This table covers 8 point defects in crystals that contain selenium. For each crystal it gives the distance to the site's neighbours and change in volume per atom. The values come from calculations with PBE+D3(BJ), run in GPAW.

```json
[
  {"crystal": "Mo4Te5Se3", "crystal structure": "Pm", "defect": "25% In", "mean distance to neighbours (Å)": 2.953, "change in volume (%)": 4.23},
  {"crystal": "TaTeSe", "crystal structure": "R3m", "defect": "14.3% Bi", "mean distance to neighbours (Å)": 2.920, "change in volume (%)": 3.23},
  {"crystal": "Pt2TeSe2S", "crystal structure": "Pm", "defect": "25% Bi", "mean distance to neighbours (Å)": 2.745, "change in volume (%)": 3.30},
  {"crystal": "Hf2TeSe3", "crystal structure": "P-3m1", "defect": "25% Nb", "mean distance to neighbours (Å)": 2.686, "change in volume (%)": -4.86},
  {"crystal": "WSe2", "crystal structure": "P6_3/mmc", "defect": "6.25% Br, +1% biaxial strain in the (0001) plane", "mean distance to neighbours (Å)": 2.636, "change in volume (%)": 0.08},
  {"crystal": "Mo4Se7S", "crystal structure": "P3m1", "defect": "8.33% Nb", "mean distance to neighbours (Å)": 2.556, "change in volume (%)": 0.24},
  {"crystal": "WMoSeS3", "crystal structure": "P3m1", "defect": "8.33% Cl", "mean distance to neighbours (Å)": 2.518, "change in volume (%)": -0.16},
  {"crystal": "GaIn3Se2S2", "crystal structure": "P3m1", "defect": "16.7% Ge", "mean distance to neighbours (Å)": 2.429, "change in volume (%)": -0.81}
]
```

In most cases, the crystal with the larger change in volume per atom also has the larger distance to the site's neighbours. Mo4Se7S with 8.33% Nb and Hf2TeSe3 with 25% Nb form an exception. Mo4Se7S with 8.33% Nb has the larger change in volume per atom of the two, with 0.24 % against -4.86 %. Its distance to the site's neighbours, however, is smaller, with 2.556 Å against 2.686 Å.